In the following table I have gathered the density, volume per atom and elastic constant C44 of 11 crystals of space group F-43m, which were obtained from PET-OMat-S calculations carried out in UPET 0.3.1.

| crystal | density (g/cm³) | volume per atom (Å³) | C44 (GPa) |
|---|---|---|---|
| TaNbW2 | 15.6 | 17.07 | 64.7 |
| TiMnAlPt | 9.8 | 13.71 | 108.0 |
| InNiCuPd | 9.7 | 14.63 | 59.7 |
| LiGaCuAu | 9.7 | 14.47 | 48.6 |
| CoNiCuSn | 9.3 | 13.39 | 82.8 |
| Ni2CuSn | 9.3 | 13.38 | 83.3 |
| ZrAg5 | 9.3 | 18.83 | 46.4 |
| MnInFeCo | 8.8 | 13.41 | 66.9 |
| SrCaTaAlO6 | 6.0 | 11.88 | 102.4 |
| MgSc4CdSe8 | 4.4 | 25.77 | 27.4 |
| CsRbSnBr6 | 3.9 | 38.57 | 4.6 |

- Of all the crystals in the table, TiMnAlPt has the highest elastic constant C44 at 108.0 GPa, while CsRbSnBr6 has the lowest elastic constant C44 at 4.6 GPa.
- There is a tendency in the table for a larger volume per atom to go together with a lower elastic constant C44, even if not every crystal fits it.
- Not all crystals fit this pattern, as the case of TaNbW2 and LiGaCuAu shows: the volume per atom of TaNbW2 is larger (17.07 Å³ against 14.47 Å³), while its elastic constant C44 is higher (64.7 GPa against 48.6 GPa).
- This is not the only exception, as the values for TiMnAlPt and CoNiCuSn show too: at 13.71 Å³, the volume per atom of TiMnAlPt is larger than the 13.39 Å³ of CoNiCuSn, but the elastic constant C44 of TiMnAlPt, 108.0 GPa, is higher than the 82.8 GPa of CoNiCuSn.